# Computed values of density of states near the Fermi level and Fermi velocity across crystals of the WC type

This section reports calculated density of states near the Fermi level and Fermi velocity for 12 crystals of the WC type. All values were obtained with LAK as implemented in VASP 6.6.1. The atomic positions and cell parameters were fixed at the result of a preceding relaxation with PBE.

```
crystal,DOS within 0.2 eV of the Fermi level (states/eV per atom),mean Fermi velocity (×10⁵ m/s)
TbTe,2.93,0.5
TiCo,1.33,2.3
NiAu,1.51,2.4
NiPd,1.02,3.0
CoPd,0.94,3.4
NiPt,0.84,3.9
CoRh,0.72,4.7
CoCu,0.43,5.8
MoSb,0.40,6.0
MoP,0.36,6.4
AlNi,0.36,6.5
SiC,0.26,11.7
```

The highest density of states near the Fermi level in the table belongs to TbTe (2.93 states/eV per atom), the lowest to SiC (0.26 states/eV per atom). There is a general tendency for the Fermi velocity to be lower in crystals with a higher density of states near the Fermi level. The tendency does not hold for NiAu and TiCo: with 1.51 states/eV per atom the density of states near the Fermi level of NiAu is higher than the 1.33 states/eV per atom of TiCo, while the Fermi velocity of NiAu, 2.4 ×10⁵ m/s, is higher than that of TiCo, 2.3 ×10⁵ m/s.